# Calculated formation energy, band gap and mean nearest-neighbour distance of crystals that contain silicon

The formation energy, band gap and mean nearest-neighbour distance listed here for 11 crystals that contain silicon are calculated values (r2SCAN+D3(BJ), the unnamed code).

| crystal | structure | formation energy (eV/atom) | band gap (eV) | mean nearest-neighbour distance (Å) |
|---|---|---|---|---|
| HfSiO4 | I4_1/amd | -3.4881 | 6.0 | 1.702 |
| ZrHfSiGeO8 | I-4 | -3.1330 | 4.9 | 1.779 |
| MgSi2SnO7 | C2 | -2.7537 | 4.4 | 1.696 |
| Si3CO8 | C2/m | -1.9566 | 3.7 | 1.648 |
| SiGe3O8 | C2/m | -2.1241 | 3.3 | 1.817 |
| Zn2SiSnO6 | R3 | -2.0531 | 3.2 | 1.865 |
| Si2TeS3 | Cm | -0.6081 | 2.2 | 2.197 |
| Hf4TiTa3Si8 | Pmm2 | -0.4011 | 0.0 | 2.614 |
| HfTiSi3Ge | C2 | -0.4973 | 0.0 | 2.587 |
| Zr2SiGe | Pmn2_1 | -0.9687 | 0.0 | 2.632 |
| VSi2 | P6_422 | -0.5305 | 0.0 | 2.459 |

Of all entries, Zr2SiGe reaches the largest mean nearest-neighbour distance, 2.632 Å, while Si3CO8 has the smallest mean nearest-neighbour distance, 1.648 Å. A larger mean nearest-neighbour distance generally goes with a smaller band gap here, though not in every case. Not every pair fits. Although the mean nearest-neighbour distance of HfSiO4 is larger than that of Si3CO8 (1.702 Å, 1.648 Å), its band gap, 6.0 eV, is larger than the 3.7 eV of Si3CO8.